For 14 crystals of three elements I have put together the volume per atom and minimum direct gap below. None of these numbers are measured. They come from PW91 calculations run in ABINIT 10.8.3. I should add that the mean atomic mass was not calculated in the runs. You get it from the formula alone.

```
crystal,volume per atom (Å³),mean atomic mass (u),minimum direct gap (eV)
Al3AsP2 (P3m1),21.72,36,2.35
Zn2TeSe (P3m1),26.46,84,0.42
Na3SI (R3m),30.32,46,2.49
BaZrO3 (cubic perovskite),15.11,55,3.39
ScNbO4 (P-4m2),10.80,34,2.14
ZnCdTe2 (R3m),32.72,108,0.60
KNbO3 (Amm2),13.36,36,3.04
ZnCdSe2 (R3m),26.47,84,0.58
AlIn2N3 (Immm),11.57,50,0.95
Cd3Te2S (I-4m2),32.47,104,0.45
ZrTiO4 (I-4m2),13.07,34,2.50
Al4AsP3 (Amm2),21.46,34,1.50
NaCuCl2 (P4/mmm),19.52,39,1.25
Na3SI (Pm-3m),30.31,46,2.49
```

ZnCdTe2 has the largest volume per atom in the table, at 32.72 Å³. The smallest volume per atom belongs to ScNbO4, at 10.80 Å³. There is a tendency for a larger volume per atom to go with a higher mean atomic mass. It is a tendency, not a strict rule. The tendency does not hold for Al4AsP3 and AlIn2N3. Although Al4AsP3 has a larger volume per atom (21.46 Å³ against 11.57 Å³), its mean atomic mass (34 u) is lower than that of AlIn2N3 (50 u). Among the 4 crystals that contain oxygen, the volume per atom averages 13.09 Å³, while the other crystals average 25.30 Å³.